Sheets that contain tellurium: ionisation energy, mean nearest-neighbour distance and electron affinity

This entry lists 14 sheets that contain tellurium together with their ionisation energy, mean nearest-neighbour distance and electron affinity, which I obtained from PBEsol calculations in VASP.

| crystal | ionisation energy (eV) | mean nearest-neighbour distance (Å) | electron affinity (eV) |
|---|---|---|---|
| Mo2TeS3 | 5.398 | 2.441 | 3.84 |
| Bi6TeSe3S5 | 5.969 | 2.829 | 5.06 |
| ScSbTe2Se | 5.086 | 2.836 | 4.71 |
| BiSb3TeSe5 | 5.449 | 2.822 | 4.92 |
| Ge4TeSe2S | 4.266 | 2.512 | 3.38 |
| PbBi2Te4 | 5.403 | 3.111 | 4.42 |
| GaIn5Te5Se | 5.493 | 2.721 | 4.32 |
| MoGeTe3 | 4.625 | 2.603 | 4.60 |
| GeSn3TeSe4S3 | 5.801 | 2.574 | 5.50 |
| Ge4Te2SeS | 4.216 | 2.554 | 3.38 |
| Bi2TeSe2 | 5.921 | 2.928 | 4.83 |
| Sn3Te2S4 | 5.905 | 2.636 | 5.17 |
| Bi2Sb2TeSe5 | 5.610 | 2.860 | 5.01 |
| GeBi2Te2Se2 | 4.994 | 2.896 | 4.96 |

Bi6TeSe3S5 has the highest ionisation energy in the table, 5.969 eV, and Ge4Te2SeS the lowest, 4.216 eV. On the whole, the electron affinity is larger where the ionisation energy is higher. An exception I find is GaIn5Te5Se, whose ionisation energy (5.493 eV) is higher than that of GeBi2Te2Se2 (4.994 eV) while its electron affinity (4.32 eV) is smaller than that of GeBi2Te2Se2 (4.96 eV). Mo2TeS3 and MoGeTe3 likewise break the pattern. Of the two, Mo2TeS3 has the higher ionisation energy, 5.398 eV against 4.625 eV for MoGeTe3. Even so, the electron affinity I obtained for Mo2TeS3, 3.84 eV, is smaller than the 4.60 eV of MoGeTe3. The 5 crystals that contain germanium have a mean ionisation energy of 4.780 eV, the others one of 5.582 eV.